## Calculated volume per atom and lattice parameter b for crystals of space group P2/m that contain sulfur

Here you find calculated volume per atom and lattice parameter b for 11 crystals of space group P2/m that contain sulfur. The method is rVV10, and the program is the unnamed code.

```
crystal     volume per atom (Å³)  b (Å)
MoSnS4                      21.5  3.518
VSnS4                       20.9  3.526
CrPtS4                      18.4  3.549
Zr2MoSnS8                   22.7  3.621
TiPt3Se4S4                  20.9  3.657
ZrPtS4                      21.1  3.669
HfPtSe2S2                   22.9  3.726
Pt3SnSe4S4                  21.6  3.740
ZrSeS                       24.6  3.758
BiSbSe2S                    28.0  4.124
Bi4Te4SeS                   33.4  4.365
```

Compare the volume per atom and lattice parameter b columns. Mostly, where the volume per atom is larger, the lattice parameter b is larger too. The trend is not strict. For MoSnS4 the volume per atom is 21.5 Å³, for TiPt3Se4S4 it is 20.9 Å³. So MoSnS4 has the larger volume per atom. But the lattice parameter b of MoSnS4 (3.518 Å) is smaller than that of TiPt3Se4S4 (3.657 Å). Keep in mind that some of these crystals exist only on paper. Calculations like these cannot tell whether all of them can be made.